Crystals that contain nitrogen: calculated minimum direct gaps

Listed below are 7 crystals that contain nitrogen together with their minimum direct gaps. These values were obtained from calculations with PBEsol performed in FLEUR MaX-R8.1. These calculations were performed on structures relaxed in advance with PBE. The column for the mean atomic mass was determined by the formula of each compound, not by the calculations.

| crystal | structure | mean atomic mass (u) | minimum direct gap (eV) |
|---|---|---|---|
| GaIn2N3 | P-3m1 | 57 | 0.332 |
| ZnSiN2 | R3m | 30 | 0.615 |
| LuAlN2 | I4_1/amd | 57 | 0.978 |
| ScInN2 | R3m | 47 | 1.225 |
| ScGaN2 | R3m | 36 | 2.097 |
| ScAlN2 | R3m | 25 | 3.063 |
| AlBN2 | R3m | 16 | 3.842 |

The mean atomic mass and the minimum direct gap tended to move in opposite directions: where the mean atomic mass was higher, the minimum direct gap was usually smaller. This did not hold for ScInN2 and ZnSiN2. The mean atomic mass of ScInN2, 47 u, exceeded that of ZnSiN2, 30 u, but the minimum direct gap of ScInN2 was larger, at 1.225 eV against 0.615 eV. The 3 crystals that contain aluminium had a mean minimum direct gap of 2.628 eV, against 1.067 eV for the others.